For this sheet I ran SevenNet-l3i5 calculations in SevenNet on 14 crystals of space group Pmn2_1. The table gives the resulting density and maximum zone-centre phonon frequency without LO shift.

| crystal | density (g/cm³) | max. phonon at Γ, no LO shift (cm⁻¹) |
|---|---|---|
| Pt2SiGe | 12.574 | 363.2 |
| PdPtSiGe | 10.382 | 358.8 |
| CoPtSi2 | 9.533 | 395.2 |
| InCuAgSn | 7.999 | 153.2 |
| FeBiCl | 7.642 | 314.0 |
| Co2AsP | 7.491 | 345.6 |
| NbCo2NiSi2 | 7.301 | 433.1 |
| CoNiSiGe | 7.181 | 386.4 |
| ZnNiB | 6.847 | 561.8 |
| CrCoB2 | 6.707 | 754.4 |
| TiMoSi2 | 5.702 | 421.4 |
| PbSO4 | 5.312 | 1045.6 |
| CdCu2SiS4 | 4.204 | 487.4 |
| Li2ZnSiS4 | 2.471 | 508.8 |

In this table Pt2SiGe has the highest density, 12.574 g/cm³, and Li2ZnSiS4 the lowest, 2.471 g/cm³. In most cases, the crystal with the higher density has the lower maximum zone-centre phonon frequency without LO shift. The tendency does not hold for Pt2SiGe and InCuAgSn: although the density of Pt2SiGe (12.574 g/cm³) is higher than that of InCuAgSn (7.999 g/cm³), the maximum zone-centre phonon frequency without LO shift of Pt2SiGe (363.2 cm⁻¹) is higher than that of InCuAgSn (153.2 cm⁻¹). Averaged over the 3 crystals that contain platinum, the density is 10.830 g/cm³. The remaining crystals average 6.260 g/cm³.